Calculated density of states near the Fermi level and minimum optical phonon frequency for crystals that contain nickel

Here we list density of states near the Fermi level and minimum optical phonon frequency for 10 crystals that contain nickel. The calculations used PBEsol and were run in the unnamed code.

| crystal | DOS within 0.2 eV of the Fermi level (states/eV per atom) | min. optical phonon at Γ (cm⁻¹) |
|---|---|---|
| NiSn (NiAs type) | 0.52 | 138.43 |
| TaNi2Si2 (I4/mmm) | 0.50 | 136.27 |
| Al6NiCuPt2 (P3m1) | 0.20 | 71.65 |
| InNi3N (Pm-3m) | 0.40 | 117.84 |
| Al4CoNiRu2 (I4/mmm) | 0.50 | 146.25 |
| NiPdGe2 (P2_1/m) | 0.33 | 94.69 |
| Ni6SiGe2 (P-62m) | 0.32 | 115.54 |
| NbNi2Si2 (I4/mmm) | 0.60 | 161.60 |
| ZnBe6Ni (R-3m) | 0.19 | 115.54 |
| Al5Co2NiIr2 (P2/m) | 0.41 | 112.10 |

Among these crystals, the density of states near the Fermi level of NbNi2Si2 is highest, at 0.60 states/eV per atom. The density of states near the Fermi level of ZnBe6Ni is lowest, at 0.19 states/eV per atom. Sorting by minimum optical phonon frequency roughly sorts by density of states near the Fermi level too. Crystals with a higher minimum optical phonon frequency mostly have a higher density of states near the Fermi level. Compare ZnBe6Ni and NiPdGe2. ZnBe6Ni has the higher minimum optical phonon frequency, 115.54 cm⁻¹ against 94.69 cm⁻¹. But its density of states near the Fermi level is lower, 0.19 states/eV per atom against 0.33 states/eV per atom.